### Maximum zone-centre phonon frequency without LO shift, mean nearest-neighbour distance, band gap and density across crystals that contain aluminium

Below you'll find 10 crystals that contain aluminium with their maximum zone-centre phonon frequency without LO shift, mean nearest-neighbour distance, band gap and density. These are calculated values. The method was RPBE, run in VASP.

```
crystal             max. phonon at Γ, no LO shift (cm⁻¹)  mean nearest-neighbour distance (Å)  band gap (eV)  density (g/cm³)
AlIr (CsCl type)                                  274.71                               2.6247          0.000            13.07
Ba2TaAlO6 (Fm-3m)                                 723.83                               2.1923          3.530             7.18
Al2Mo (I4/mmm)                                    300.83                               2.7072          0.000             5.28
AlBAsN (R3m)                                      826.03                               1.8133          0.423             4.09
AlInAsP (P3m1)                                    352.48                               2.5212          0.617             4.03
AlSb (zinc blende)                                299.71                               2.7201          1.182             3.99
YAl3 (P6_3/mmc)                                   320.68                               2.8603          0.000             3.49
Al2SbP (R3m)                                      397.75                               2.4843          0.353             3.33
Al3As2P (I-4m2)                                   410.83                               2.4554          1.605             3.14
AlP (zinc blende)                                 420.31                               2.3981          1.746             2.27
```

The maximum zone-centre phonon frequency without LO shift of AlBAsN is the highest here, 826.03 cm⁻¹. The maximum zone-centre phonon frequency without LO shift of AlIr is the lowest, 274.71 cm⁻¹. Mean nearest-neighbour distance and maximum zone-centre phonon frequency without LO shift mostly move in opposite directions. Where the mean nearest-neighbour distance is larger, the maximum zone-centre phonon frequency without LO shift is usually lower. YAl3 is one case that doesn't fit. Its mean nearest-neighbour distance of 2.8603 Å is larger than the 2.6247 Å of AlIr. Its maximum zone-centre phonon frequency without LO shift of 320.68 cm⁻¹ is higher than the 274.71 cm⁻¹ of AlIr.